Density of states near the Fermi level and longitudinal speed of sound across a set of crystals of space group Pm-3m that contain nitrogen

The table below lists the density of states near the Fermi level and longitudinal speed of sound of 13 crystals of space group Pm-3m that contain nitrogen, which I calculated with PBEsol in VASP 6.6.1.

| crystal | DOS within 0.2 eV of the Fermi level (states/eV per atom) | longitudinal speed of sound (km/s) |
|---|---|---|
| YIn3N4 | 0.10 | 6.319 |
| Y3TiN4 | 0.21 | 8.030 |
| Hf3SiN4 | 0.29 | 5.984 |
| Zr3InN4 | 0.30 | 7.059 |
| Ti4BN3 | 0.36 | 9.939 |
| TiIn3N4 | 0.39 | 6.357 |
| ScTi3N4 | 0.39 | 10.129 |
| Ti3InN4 | 0.46 | 8.365 |
| Sc3SnN | 0.57 | 6.646 |
| Cr3GaN | 1.00 | 7.597 |
| Cr3AlN | 1.07 | 8.281 |
| Cr3InN | 1.12 | 7.096 |
| Fe3NiN | 1.18 | 5.720 |

ScTi3N4 had the highest longitudinal speed of sound in the table (10.129 km/s), and Fe3NiN had the lowest longitudinal speed of sound (5.720 km/s). The density of states near the Fermi level did not follow the longitudinal speed of sound in any clear way here.